In this example, VASP 6.6.1 and r2SCAN were used to calculate the change in volume per atom and gap between filled and empty levels for 12 selenium-doped crystals that contain chlorine, and the results are collected in the table below.

| crystal | crystal structure | defect | change in volume (%) | gap between filled and empty levels (eV) |
|---|---|---|---|---|
| PbClF | P4/nmm | Se-doped, cell of 24 atoms | 1.182 | 0.711 |
| CaH2CClO3 | C2/m | Se-doped, cell of 32 atoms | 1.637 | 0.834 |
| CsClO3 | R3m | Se-doped, cell of 35 atoms | 0.878 | 1.131 |
| Cu3TeS3Cl | R3m | Se-doped, cell of 32 atoms | 0.282 | 0.000 |
| Cs2AgAuCl6 | I4/mmm | Se-doped, cell of 30 atoms | 0.917 | 0.506 |
| CuCl | zinc blende | Se-doped, cell of 32 atoms | 0.805 | 0.000 |
| Mg4AsBr3Cl2 | P-62m | Se-doped, cell of 30 atoms | 1.047 | 1.023 |
| K2BrCl | R-3m | Se-doped, cell of 28 atoms | 1.473 | 0.865 |
| KCl | CsCl type | Se-doped, cell of 32 atoms | 1.578 | 0.000 |
| Ca2AsCl | P3m1 | Se-doped, cell of 36 atoms | −0.075 | 0.000 |
| KFeCl4 | P2_1/c | Se-doped, cell of 24 atoms | −0.085 | 0.873 |
| Ca3AsCl3 | Pm-3m | Se-doped, cell of 28 atoms | 0.642 | 0.000 |

It is worth checking whether change in volume per atom and gap between filled and empty levels are related. For these crystals, no clear link can be seen.